# Calculated Young's modulus, Debye temperature and minimum optical phonon frequency of crystals of three elements

The values below are Young's modulus, Debye temperature and minimum optical phonon frequency of 12 crystals of three elements, computed with SevenNet-0 as implemented in SevenNet.

```
crystal   structure  Young's modulus (GPa)  elastic Debye temperature (K)  min. optical phonon at Γ (cm⁻¹)
Hg2SeS           Cm                     29                          131.3                               17
CuAg2Sn        P3m1                     36                          151.9                               40
Pd2SiGe      Pmc2_1                     64                          222.3                               53
Pd4Si3Ge     P2_1/m                     74                          247.8                               55
Bi2SeO6        Ccce                     79                          269.3                               38
Zr2GeO6        C222                     44                          281.1                               40
Si7Ge4Pb         Cm                     64                          281.2                               39
TaCrO4         Cmcm                     92                          333.5                               89
NbCrO4         Cmcm                     86                          383.9                              111
Nb4AsP3          C2                    166                          397.8                               93
AlFeNi6      P4/mmm                    157                          399.9                              116
Al4SiO8        C2/m                    248                          825.0                              166
```

Of all entries, Al4SiO8 has the highest Debye temperature, 825.0 K, and Hg2SeS the lowest, 131.3 K. The Young's modulus generally follows the Debye temperature: a higher Debye temperature mostly comes with a higher Young's modulus. Against this tendency, Zr2GeO6 combines a higher Debye temperature than Pd4Si3Ge (281.1 K against 247.8 K) with a Young's modulus that is lower (44 GPa against 74 GPa). Another counterexample is found in Si7Ge4Pb and Bi2SeO6. With 281.2 K, Si7Ge4Pb has a higher Debye temperature than Bi2SeO6 with 269.3 K, while its Young's modulus (64 GPa) is lower than that of Bi2SeO6 (79 GPa). The 5 crystals that contain oxygen have a mean Debye temperature of 418.6 K, the others a mean of 261.7 K.